The table below lists the distance to the site's neighbours and substitution energy of 10 point defects in crystals that contain aluminium, calculated with PBEsol in the unnamed plane-wave code.

```
crystal	crystal structure	defect	mean distance to neighbours (Å)	substitution energy (eV)
Al3Pt2	P-3m1	Sn-doped, cell of 45 atoms	2.8811	1.222
AlAs	zinc blende	Fe-doped, cell of 54 atoms	2.4022	2.375
AlSb	zinc blende	Hg-doped, cell of 54 atoms	2.7517	0.947
LaAlO3	R-3c	Er-doped, cell of 40 atoms	2.6354	0.946
GaAlAs2	P3m1	Sn-doped, cell of 48 atoms	2.6275	1.173
Al2Ru	I4/mmm	Cd-doped, cell of 48 atoms	2.8383	1.938
Al	I4/mmm	Pb-doped, cell of 36 atoms	2.9811	1.397
AlB2	P6/mmm	Sn-doped, cell of 24 atoms	2.5249	3.370
AlRu	CsCl type	Pd-doped, cell of 32 atoms	2.6199	-1.041
Ti3Al	P6_3/mmc	Sc-doped, cell of 24 atoms	2.8907	0.448
```

The distance to the site's neighbours ranges from 2.4022 Å for Fe-doped AlAs up to 2.9811 Å for Pb-doped Al. In this table, the distance to the site's neighbours and the substitution energy show no clear relation. Er-doped LaAlO3 and Pd-doped AlRu have nearly the same distance to the site's neighbours (2.6354 Å and 2.6199 Å) but clearly different substitution energies (0.946 eV and -1.041 eV). Each defect is neutral, and its energy is taken relative to the pure elements, with which atoms are exchanged.